**Point defects in crystals that contain sulfur: substitution energy, distance to the site's neighbours and change in volume per atom**

Using VASP and PBE+D3(BJ), the substitution energy, distance to the site's neighbours and change in volume per atom were calculated for 11 point defects in crystals that contain sulfur, as listed in the table below.

| crystal | crystal structure | defect | substitution energy (eV) | mean distance to neighbours (Å) | change in volume (%) |
|---|---|---|---|---|---|
| VMoSe2S2 | P3m1 | Br-doped, cell of 24 atoms | 0.5 | 2.5776 | −0.87 |
| Sn2SeS3 | P3m1 | Ga-doped, cell of 36 atoms | 0.9 | 2.5013 | −2.93 |
| Sn4SeS7 | P3m1 | As-doped, cell of 36 atoms | 2.0 | 2.7022 | −1.24 |
| HfTeS | P-6m2 | Sb-doped, cell of 24 atoms | 2.2 | 2.8539 | 3.18 |
| HfSeS | P3m1 | Te-doped, cell of 36 atoms | 1.4 | 2.8684 | 2.14 |
| In4TeSe2S | P3m1 | Br-doped, cell of 32 atoms | 0.4 | 2.8480 | 0.86 |
| Sb2SeSI2 | Pmn2_1 | Mg-doped, cell of 24 atoms | −0.8 | 2.5930 | −0.34 |
| Ga4Se3S | P3m1 | P-doped, cell of 32 atoms | 1.5 | 2.3134 | −1.32 |
| Hf3SeS5 | P3m1 | V-doped, cell of 36 atoms | 3.0 | 2.4307 | −1.97 |
| TiSnTe2S2 | P3m1 | Sb-doped, cell of 24 atoms | 0.4 | 2.6076 | 0.15 |
| Pt2Te2SeS | P3m1 | P-doped, cell of 24 atoms | 0.3 | 2.4746 | −0.31 |

A larger change in volume per atom tends to come with a larger distance to the site's neighbours in this table. It does not hold for P-doped Pt2Te2SeS and As-doped Sn4SeS7. Here the crystal with the larger change in volume per atom, P-doped Pt2Te2SeS (−0.31 % against −1.24 %), is also the one whose distance to the site's neighbours is smaller (2.4746 Å against 2.7022 Å). The largest change in volume per atom belongs to Sb-doped HfTeS, and the smallest to Ga-doped Sn2SeS3. Each defect is neutral, and its energy is taken relative to the pure elements, with which atoms are exchanged.